The table lists 6 crystals of space group P4/mmm with their density, formation energy, volume per atom and minimum optical phonon frequency. All values were calculated with PBEsol in VASP.

| crystal | density (g/cm³) | formation energy (eV/atom) | volume per atom (Å³) | min. optical phonon at Γ (cm⁻¹) |
|---|---|---|---|---|
| Co2AgW | 13.29 | 0.43 | 12.79 | 57.49 |
| Ti2PtW | 12.99 | -0.54 | 15.17 | 133.91 |
| GaCuS2 | 5.36 | -0.36 | 15.29 | 66.57 |
| TaRu | 15.11 | -0.28 | 15.49 | 141.45 |
| KCu4S3 | 4.83 | -0.45 | 16.74 | 57.29 |
| K4NiPtH4 | 3.55 | -0.13 | 19.40 | 34.14 |

- TaRu has the highest minimum optical phonon frequency in the table, 141.45 cm⁻¹. K4NiPtH4 has the lowest, 34.14 cm⁻¹.
- The table shows a trend. When the minimum optical phonon frequency is higher, the density is mostly higher too.
- Among the departures from this tendency is Ti2PtW. Its minimum optical phonon frequency of 133.91 cm⁻¹ exceeds the 57.49 cm⁻¹ of Co2AgW, whereas its density (12.99 g/cm³) is lower than the 13.29 g/cm³ found for Co2AgW.
- Compare Co2AgW with KCu4S3. Their minimum optical phonon frequency is close, 57.49 cm⁻¹ and 57.29 cm⁻¹. But the density is 13.29 g/cm³ for Co2AgW and 4.83 g/cm³ for KCu4S3.